**Densities of states near the Fermi level for a set of crystals of two elements**

I run LDA calculations in Quantum ESPRESSO for 10 crystals of two elements, and the table shows the resulting densities of states near the Fermi level. The structures come from an earlier relaxation with PBEsol, not with the method used here. The mean atomic mass is taken from the formula, not from the calculations.

```
crystal  structure  DOS within 0.2 eV of the Fermi level (states/eV per atom)  mean atomic mass (u)
Re2W          Fmmm                                                      0.911                   185
Au8S         F-43m                                                      0.163                   179
AgRe4       I4/mmm                                                      1.006                   171
CoRu7         Amm2                                                      0.943                    96
LaZn5       P6/mmm                                                      0.407                    78
CaGe2       P6_3mc                                                      0.117                    62
Mn3Si        Pm-3n                                                      1.485                    48
VO2         rutile                                                      0.652                    28
Si3C        P2_1/m                                                      0.167                    24
KC8         P6/mmm                                                      0.240                    15
```

In this table, the mean atomic mass does not follow the density of states near the Fermi level in any clear way. Of all the crystals here, Mn3Si comes out with the highest density of states near the Fermi level (1.485 states/eV per atom), while CaGe2 has the lowest (0.117 states/eV per atom).